## Computed values of surface energy and mean nearest-neighbour distance for films with (100) faces

Listed here are 9 films with (100) faces together with their surface energy and mean nearest-neighbour distance, each calculated with MACE-MPA-0 in MACE.

| crystal | crystal structure | film | surface energy (J/m²) | mean nearest-neighbour distance (Å) |
|---|---|---|---|---|
| SnO2(100) | P4_2/mnm | 11.9 Å | 1.14 | 2.063 |
| VCo2NiSi2(100) | Pmn2_1 | 7.3 Å | 2.40 | 2.291 |
| TiW4(100) | C2/m | 6.4 Å | 3.61 | 2.677 |
| WSi2(100) | I4/mmm | 6.5 Å | 2.72 | 2.540 |
| Sr2LiReO6(100) | I4/m | 5.5 Å | 0.91 | 1.918 |
| CoNiCu(100) | I4mm | 6.2 Å | 2.15 | 2.412 |
| Ni5Pd(100) | C2/m | 7.5 Å | 2.47 | 2.431 |
| LaZnNiSi(100) | Cmmm | 4.2 Å | 1.06 | 2.518 |
| Ba2Cu2O3(100) | C2/m | 12.9 Å | 0.54 | 2.008 |

On the whole, the surface energy is higher where the mean nearest-neighbour distance is larger, though the tendency is not strict. LaZnNiSi(100) and VCo2NiSi2(100) run against this tendency. LaZnNiSi(100) has the larger mean nearest-neighbour distance of the two (2.518 Å against 2.291 Å), yet its surface energy is lower (1.06 J/m² against 2.40 J/m²).

The mean nearest-neighbour distance ranges from 1.918 Å for Sr2LiReO6(100) to 2.677 Å for TiW4(100). WSi2(100) and LaZnNiSi(100) have nearly the same mean nearest-neighbour distance (2.540 Å and 2.518 Å) but clearly different values of the surface energy (2.72 J/m² and 1.06 J/m²).